Below are 19 crystals of three elements with their minimum direct gaps, as calculated in GPAW 26.7.0 with LDA. The crystal structures had been relaxed with PBE before these calculations. Unlike the other columns, the mean atomic mass needs no calculation beyond the formula.

```
crystal    structure  mean atomic mass (u)  minimum direct gap (eV)
Sc2AlN3         Immm                  26.5                      1.5
Y2Te2O         P-6m2                  89.8                      0.8
LaTaO4          P2/c                  64.0                      4.0
NaTaO3           R-3                  50.4                      4.6
CsSrBr3         Pnma                  92.0                      4.2
SnPb2O4     P4_2/mbc                  85.3                      2.1
LiAgF2        Pmn2_1                  38.2                      1.4
Ge2N2O        Cmc2_1                  37.9                      2.7
LaH2Cl        P6/mmm                  44.1                      2.2
AlIn3O6           R3                  46.7                      1.6
Al6As5P         P31m                  47.3                      1.7
Si3SnO8          P-4                  27.6                      3.9
GaInP2           R3m                  61.6                      0.4
Cs3Ag2Cl5     P4/mmm                  79.2                      2.1
Zn2As3I         C2/c                  80.4                      1.1
CdZnS2           R3m                  60.5                      1.0
MgZn7O8         P3m1                  38.1                      0.8
ZrSi3O8         P3m1                  25.3                      4.4
Al4Sb3As       P-4m2                  68.5                      0.8
```

The largest minimum direct gap in the table belongs to NaTaO3 (4.6 eV), the smallest minimum direct gap to GaInP2 (0.4 eV). For these crystals, knowing the minimum direct gap tells you little about the mean atomic mass. The mean minimum direct gap is 1.0 eV for the 3 crystals that contain zinc and 2.4 eV for all other crystals in the table.